Calculated maximum atomic spin moment, distance to the site's neighbours, substitution energy and change in volume per atom of point defects in crystals that contain oxygen

The maximum atomic spin moment, distance to the site's neighbours, substitution energy and change in volume per atom given here for 11 point defects in crystals that contain oxygen were obtained by calculation, with PBE as the method and the unnamed code as the code.

<table>
<tr><th>crystal</th><th>crystal structure</th><th>defect</th><th>max. spin moment of an atom (μB)</th><th>mean distance to neighbours (Å)</th><th>substitution energy (eV)</th><th>change in volume (%)</th></tr>
<tr><td>SiO2</td><td>P1</td><td>B-doped, cell of 24 atoms</td><td>0.26</td><td>1.475</td><td>3.995</td><td>-6.1</td></tr>
<tr><td>NiSbO3</td><td>R3</td><td>N-doped, cell of 40 atoms</td><td>1.45</td><td>2.072</td><td>3.245</td><td>-0.5</td></tr>
<tr><td>Zn5CdO6</td><td>P3m1</td><td>Cu-doped, cell of 36 atoms</td><td>0.57</td><td>2.000</td><td>2.529</td><td>-0.2</td></tr>
<tr><td>In2PO5</td><td>P-1</td><td>N-doped, cell of 32 atoms</td><td>0.07</td><td>1.607</td><td>4.326</td><td>0.0</td></tr>
<tr><td>MnO2</td><td>P4_2nm</td><td>H-doped, cell of 36 atoms</td><td>2.60</td><td>1.926</td><td>2.607</td><td>0.1</td></tr>
<tr><td>LaHf2AgO6</td><td>Pmn2_1</td><td>N-doped, cell of 40 atoms</td><td>0.37</td><td>2.156</td><td>4.899</td><td>0.4</td></tr>
<tr><td>Mg2TiGeO6</td><td>R3</td><td>F-doped, cell of 40 atoms</td><td>0.34</td><td>2.171</td><td>0.304</td><td>1.0</td></tr>
<tr><td>SrSnB2O6</td><td>R-3</td><td>In-doped, cell of 40 atoms</td><td>0.05</td><td>2.175</td><td>2.116</td><td>1.2</td></tr>
<tr><td>MgZn5O6</td><td>Cm</td><td>Ag-doped, cell of 36 atoms</td><td>0.25</td><td>2.240</td><td>3.843</td><td>1.6</td></tr>
<tr><td>TiAlO3</td><td>R-3</td><td>Sn-doped, cell of 40 atoms</td><td>0.78</td><td>2.092</td><td>4.867</td><td>1.6</td></tr>
<tr><td>SiGeO4</td><td>P2_1/c</td><td>Bi-doped, cell of 48 atoms</td><td>0.14</td><td>2.146</td><td>4.784</td><td>3.9</td></tr>
</table>

Among all entries, N-doped LaHf2AgO6 shows the highest substitution energy and F-doped Mg2TiGeO6 the lowest substitution energy, with values of 4.899 eV and 0.304 eV respectively. Within this set of crystals, the change in volume per atom does not depend on the substitution energy in any evident manner. The defects are neutral, and their energies refer to atoms exchanged with the pure elements.